The following table contains calculated values of elastic constant C33, volume per atom and elastic constant C13 for 14 crystals of four elements. The calculations were carried out in UPET 0.3.1 with PET-MAD-S 1.6.

```
crystal             C33 (GPa)  volume per atom (Å³)  C13 (GPa)
Ac4LiHgGe2 (R-3m)          54                30.355      34.16
In4Sb2AsP (R3m)            95                30.846      30.71
TiNbAlC (P-6m2)           261                14.114      96.07
Sr2InCdHg4 (R-3m)          52                26.402      32.84
Al2Ga3Sb3As2 (R3m)        119                26.413      27.44
Ga2InSbN2 (P3m1)          116                17.217      11.02
In5Sb3AsP (R3m)            90                31.670      29.62
ScAl2B3N6 (P31m)          602                 8.818     142.84
Al4Sb2PN (R3m)            164                21.807      45.66
AlGa2InSb4 (P3m1)         100                30.546      22.76
Lu4AsPSe3 (P-6m2)         137                25.670      24.88
TlCuSeS (P-4)              76                23.825      54.35
Y2Sc5AlN8 (P4/mmm)        403                11.900      91.04
Li2AlInTe4 (I-4)           39                31.571      22.73
```

When the crystals are compared in pairs, the one with the larger volume per atom usually has the lower elastic constant C33. Not all crystals follow the trend, as In4Sb2AsP and Sr2InCdHg4 show. The volume per atom is larger for In4Sb2AsP (30.846 Å³ versus 26.402 Å³), but the elastic constant C33 of In4Sb2AsP, 95 GPa, is higher than that of Sr2InCdHg4, 52 GPa. The smallest volume per atom in this set, 8.818 Å³, belongs to ScAl2B3N6, and the largest volume per atom, 31.670 Å³, belongs to In5Sb3AsP. The table can be split into the 4 crystals that contain nitrogen and the rest. The mean volume per atom is 14.935 Å³ for the first group and 27.141 Å³ for the second.